Minimum optical phonon frequency, density and longitudinal speed of sound for crystals that contain oxygen

Calculated values of minimum optical phonon frequency, density and longitudinal speed of sound follow for 14 crystals that contain oxygen. Method: SevenNet-0+D3(BJ). Program: SevenNet 0.13.0.

| crystal | structure | min. optical phonon at Γ (cm⁻¹) | density (g/cm³) | longitudinal speed of sound (km/s) |
|---|---|---|---|---|
| Hg3PBrO4 | P2_13 | 16.10 | 8.5 | 2.27 |
| LiInO2 | P4_12_12 | 41.75 | 4.7 | 4.52 |
| SiSnPb2O8 | Cmm2 | 42.18 | 8.0 | 5.56 |
| Bi3AsO7 | P-1 | 43.75 | 8.7 | 4.10 |
| MgNb2O6 | P2_12_12 | 50.37 | 4.9 | 6.51 |
| Bi4BrCl3O4 | Amm2 | 58.79 | 7.9 | 3.20 |
| MgHf2O5 | Cmcm | 64.13 | 7.2 | 5.57 |
| YAgSO | Pmm2 | 77.27 | 5.5 | 4.55 |
| Ti2SiSnO8 | Imm2 | 87.66 | 5.0 | 8.42 |
| Hf2SiSnO8 | Cmm2 | 95.88 | 7.8 | 6.83 |
| Ge4SN4O | Cm | 96.21 | 4.5 | 5.27 |
| Hf2GeSnO8 | Cmm2 | 100.05 | 8.0 | 6.39 |
| ScTaO4 | P2_1 | 105.52 | 7.3 | 6.37 |
| Mg4SiSnO8 | F-43m | 156.48 | 4.2 | 7.78 |

Crystals with a higher longitudinal speed of sound mostly have a higher minimum optical phonon frequency as well. MgNb2O6 goes against this. Its longitudinal speed of sound is higher than that of Ge4SN4O (6.51 km/s against 5.27 km/s), yet its minimum optical phonon frequency is lower (50.37 cm⁻¹ against 96.21 cm⁻¹). Likewise for Ti2SiSnO8 and ScTaO4. The longitudinal speed of sound of Ti2SiSnO8 is higher (8.42 km/s against 6.37 km/s), but its minimum optical phonon frequency is lower (87.66 cm⁻¹ against 105.52 cm⁻¹).